## Results for crystals that contain phosphorus: band gaps

The table lists the band gaps of 9 crystals that contain phosphorus, calculated with G0W0@PBE in VASP 6.6.1. All structures were taken from prior relaxations with PBE. No calculation was needed for the mean atomic mass, which followed from the formula.

| crystal | mean atomic mass (u) | band gap (eV) |
|---|---|---|
| Mg2PCl (P3m1) | 28.8 | 2.86 |
| ScAlP2 (P3m1) | 33.5 | 2.57 |
| GaBP2 (P3m1) | 35.6 | 1.04 |
| Al3InP4 (R3m) | 40.0 | 1.90 |
| Al4As3P (P-43m) | 45.5 | 1.91 |
| AlGa2As2P (Imm2) | 57.9 | 1.94 |
| Ga4As3P (P-43m) | 66.8 | 1.22 |
| Ti2AlPt2P (R3m) | 90.6 | 0.91 |
| CsAu3PCl (P3m1) | 131.7 | 0.95 |

Mg2PCl had the largest band gap, at 2.86 eV, and Ti2AlPt2P the smallest, at 0.91 eV. Crystals with a larger band gap mostly had a lower mean atomic mass. AlGa2As2P and GaBP2 went against this tendency. AlGa2As2P had the larger band gap (1.94 eV against 1.04 eV), yet its mean atomic mass (57.9 u) was higher than that of GaBP2 (35.6 u).